### Distance to the site's neighbours and maximum gap near the Fermi level computed for tungsten-doped crystals that contain oxygen

This entry recorded the distance to the site's neighbours and maximum gap near the Fermi level of 15 tungsten-doped crystals that contain oxygen. All values were calculated at the PBE level with VASP 6.6.1.

```
crystal     crystal structure                     defect  mean distance to neighbours (Å)  max. gap near the Fermi level (eV)
TaSbO5                   Amm2  W-doped, cell of 28 atoms                           1.9564                                1.35
TaNbO5                     Pm  W-doped, cell of 28 atoms                           1.9599                                1.55
KNbO3                     R3m  W-doped, cell of 35 atoms                           1.9596                                1.56
K2TaNbO6                 P4mm  W-doped, cell of 40 atoms                           1.9611                                1.60
Ta3NbO10                 Pmm2  W-doped, cell of 28 atoms                           2.1263                                1.64
KNaTa2O6               P4/mmm  W-doped, cell of 30 atoms                           1.9598                                1.72
BaSrLiReO6              F-43m  W-doped, cell of 40 atoms                           1.9385                                1.81
ScGaIn2O6                  R3  W-doped, cell of 40 atoms                           2.1170                                2.37
Li2TaNbO6                 R-3  W-doped, cell of 40 atoms                           1.9492                                2.56
Ba3SrNb2O9              P-3m1  W-doped, cell of 30 atoms                           1.9061                                2.56
LiNbO3                    R3c  W-doped, cell of 40 atoms                           1.9205                                2.76
Ba2YTaO6                Fm-3m  W-doped, cell of 40 atoms                           1.9847                                2.87
LiTaO3                    R3c  W-doped, cell of 40 atoms                           1.9642                                2.91
Al2O3                    R-3c  W-doped, cell of 40 atoms                           2.0911                                3.56
SrMoO4                 I4_1/a  W-doped, cell of 24 atoms                           1.8057                                3.76
```

No clear relation between the maximum gap near the Fermi level and the distance to the site's neighbours appeared in this table.